Density of states near the Fermi level, volume per atom and net spin moment per atom of crystals that contain chromium

For 9 crystals that contain chromium we calculated density of states near the Fermi level, volume per atom and net spin moment per atom with PBEsol, using the unnamed code, and collected the results in the table.

| crystal | structure | DOS within 0.2 eV of the Fermi level (states/eV per atom) | volume per atom (Å³) | net moment per atom (μB) |
|---|---|---|---|---|
| TaV2CrC4 | C2/m | 0.5 | 9.3 | 0.14 |
| Cr3RuAs4 | P2/m | 0.6 | 15.5 | 0.93 |
| CrCo3Si4 | R3 | 0.9 | 11.0 | 0.08 |
| CrWN2 | R-3m | 0.6 | 9.3 | 0.67 |
| KCrBiO3 | Imm2 | 0.3 | 14.7 | 0.48 |
| CrSi2 | fluorite | 0.9 | 14.6 | 0.79 |
| NaCr2S4 | P2/m | 0.7 | 19.2 | 0.72 |
| CrFe3Si4 | R3 | 0.8 | 11.0 | 0.17 |
| Cr2CoSe4 | C2/m | 0.5 | 17.2 | 0.99 |

There is a tendency for the net spin moment per atom to be larger in crystals whose volume per atom is larger. Compare CrCo3Si4 with CrWN2. With 11.0 Å³, CrCo3Si4 has a larger volume per atom than CrWN2 (9.3 Å³), and still its net spin moment per atom of 0.08 μB is smaller than that of CrWN2, which is 0.67 μB.

A mean net spin moment per atom of 0.35 μB holds for the 3 crystals that contain silicon, compared with 0.66 μB for the others. For the net spin moment per atom, the two ends of the table are CrCo3Si4 at 0.08 μB and Cr2CoSe4 at 0.99 μB.